# Computed minimum direct gap, ionisation energy and electron affinity of films with (010) faces

The table lists 8 films with (010) faces. For each, the minimum direct gap, ionisation energy and electron affinity come from WC calculations run in SIESTA. Structure relaxation was done earlier, with PBEsol.

| crystal | crystal structure | film | minimum direct gap (eV) | ionisation energy (eV) | electron affinity (eV) |
|---|---|---|---|---|---|
| ZrTiO4(010) | P2_1/m | 3.6 Å | 3.7 | 7.6 | 4.1 |
| Sc3Al2N5(010) | Immm | 8.8 Å | 0.7 | 3.8 | 3.0 |
| In3SbAsP(010) | Cm | 8.7 Å | 1.1 | 4.8 | 3.7 |
| GaAgAsBr(010) | Cc | 12.5 Å | 0.8 | 4.7 | 4.0 |
| SiC(010) | Cm | 5.9 Å | 0.3 | 4.8 | 4.6 |
| Si5Ge(010) | Imm2 | 11.6 Å, H-capped | 0.9 | 4.5 | 3.7 |
| LaYO3(010) | P2_1/m | 5.6 Å | 3.2 | 3.7 | 0.6 |
| ZnSb(010) | Pbca | 3.8 Å | 1.4 | 4.6 | 3.5 |

- ZrTiO4(010) has the highest ionisation energy in the table (7.6 eV). The lowest ionisation energy belongs to LaYO3(010) (3.7 eV).
- Crystals with a higher ionisation energy mostly have a larger electron affinity as well, though not without exceptions.
- Not every pair follows the tendency. In3SbAsP(010) has a higher ionisation energy than GaAgAsBr(010) (4.8 eV against 4.7 eV), yet its electron affinity of 3.7 eV is smaller than the 4.0 eV of GaAgAsBr(010).